For 9 crystals of space group P2_1/c that contain sulfur, the minimum direct gaps were computed at the HSE06@PBE level with GPAW. The table gives the results. The crystal structures had been relaxed with PBE before these calculations. The mean atomic mass is not a result of the calculations. It follows directly from the formula.

| crystal | minimum direct gap (eV) | mean atomic mass (u) |
|---|---|---|
| Li2SO4 | 7.95 | 16 |
| MgBeS4 | 3.16 | 27 |
| CaBeS4 | 3.16 | 30 |
| CsHSO4 | 7.20 | 33 |
| Na2ZnS2 | 3.31 | 35 |
| BaBeS4 | 1.79 | 46 |
| SnPS3 | 2.59 | 49 |
| SrLiSbS3 | 2.33 | 52 |
| HfS2 | 2.14 | 81 |

At the top of the minimum direct gap range stands Li2SO4 with 7.95 eV. At the bottom stands BaBeS4 with 1.79 eV. As the minimum direct gap grows, the mean atomic mass tends to fall, though not in every case. An exception appears between CsHSO4 (minimum direct gap 7.20 eV, mean atomic mass 33 u) and MgBeS4 (minimum direct gap 3.16 eV, mean atomic mass 27 u). The minimum direct gap is larger for CsHSO4, but its mean atomic mass is higher.